Every value in the table below is a calculated one: UPET 0.3.1 was used with PET-OMat-S to obtain the elastic constant C11 and elastic constant C44 of 11 crystals of space group I4/mmm.

| crystal | C11 (GPa) | C44 (GPa) |
|---|---|---|
| BaMnPb2 | 47.37 | 7.80 |
| InSn3 | 53.74 | 9.95 |
| CsRe2P2 | 62.01 | 18.48 |
| Al4In | 84.67 | 11.84 |
| TiMn2Ga5 | 167.88 | 61.71 |
| Ni5B | 189.05 | 45.30 |
| InNi3 | 204.82 | 80.39 |
| VNi2 | 224.24 | 91.33 |
| Be12Pt | 298.47 | 17.68 |
| NbW8 | 470.73 | 113.83 |
| Zr7HfN8 | 489.44 | 101.20 |

Of all the crystals in the table, Zr7HfN8 has the highest elastic constant C11, at 489.44 GPa, and BaMnPb2 the lowest elastic constant C11, at 47.37 GPa. The elastic constant C11 follows the elastic constant C44 fairly well here. In most pairs of crystals, the one with the higher elastic constant C44 also has the higher elastic constant C11. Not every pair follows this pattern. Compare TiMn2Ga5 and Be12Pt: TiMn2Ga5 has the higher elastic constant C44, 61.71 GPa to 17.68 GPa, and still its elastic constant C11, 167.88 GPa, is lower than the 298.47 GPa of Be12Pt.